**Computed lattice parameter a and estimated Vickers hardness for crystals of space group P-43m that contain antimony**

This table gives calculated values, not measured ones: the lattice parameter a and estimated Vickers hardness of 9 crystals of space group P-43m that contain antimony, obtained with PBEsol in Quantum ESPRESSO 7.5.

| crystal | a (Å) | estimated Vickers hardness (GPa) |
|---|---|---|
| B4SbP3 | 4.696 | 20.1 |
| B4Sb3As | 5.116 | 14.2 |
| Ga4SbP3 | 5.605 | 6.8 |
| Ga4SbN3 | 4.930 | 6.2 |
| Al4SbP3 | 5.636 | 6.1 |
| Al3InSb4 | 6.241 | 4.0 |
| Ga3InSb4 | 6.210 | 3.9 |
| In3BSb4 | 6.189 | 3.6 |
| In4Sb3P | 6.352 | 3.3 |

- In general, the lattice parameter a falls as the estimated Vickers hardness rises, although not in every case.
- The tendency does not hold between Al3InSb4 and In3BSb4: the estimated Vickers hardness is 4.0 GPa for Al3InSb4 and 3.6 GPa for In3BSb4, but the lattice parameter a is 6.241 Å for Al3InSb4 and 6.189 Å for In3BSb4, so Al3InSb4 has the larger lattice parameter a.
- In4Sb3P has the largest lattice parameter a in the table, at 6.352 Å, and B4SbP3 the smallest, at 4.696 Å.
- The 4 crystals that contain indium have a mean lattice parameter a of 6.248 Å, the others a mean of 5.197 Å.